### Computed values: distance to the site's neighbours and change in volume per atom of aluminium-doped crystals that contain sulfur

The table covers 6 aluminium-doped crystals that contain sulfur. Its columns give the distance to the site's neighbours and change in volume per atom. Every value comes from a calculation with r2SCAN in VASP.

```
crystal	crystal structure	defect	mean distance to neighbours (Å)	change in volume (%)
ZnHgTeS	R3m	Al-doped, cell of 28 atoms	2.39	-0.55
ZnHgSeS	Pmm2	Al-doped, cell of 32 atoms	2.36	-0.47
HgS	zinc blende	Al-doped, cell of 32 atoms	2.29	-0.85
In2S3	R-3c	Al-doped, cell of 30 atoms	2.47	-2.04
Hf2TeS3	Ima2	Al-doped, cell of 24 atoms	2.44	-2.26
Zn2BeCd3S6	P3m1	Al-doped, cell of 36 atoms	2.27	-0.50
```

In change in volume per atom, Al-doped ZnHgSeS leads the table with -0.47 %. Al-doped Hf2TeS3 comes last with -2.26 %. The distance to the site's neighbours tends to fall as the change in volume per atom rises. It is mostly smaller where the change in volume per atom is larger. Check Al-doped ZnHgTeS and Al-doped HgS for yourself. Al-doped ZnHgTeS has the larger change in volume per atom (-0.55 %, against -0.85 % for Al-doped HgS), yet its distance to the site's neighbours (2.39 Å) is larger than that of Al-doped HgS (2.29 Å). Averaged over the 3 crystals that contain zinc, the change in volume per atom is -0.51 %. Averaged over the others, it is -1.72 %.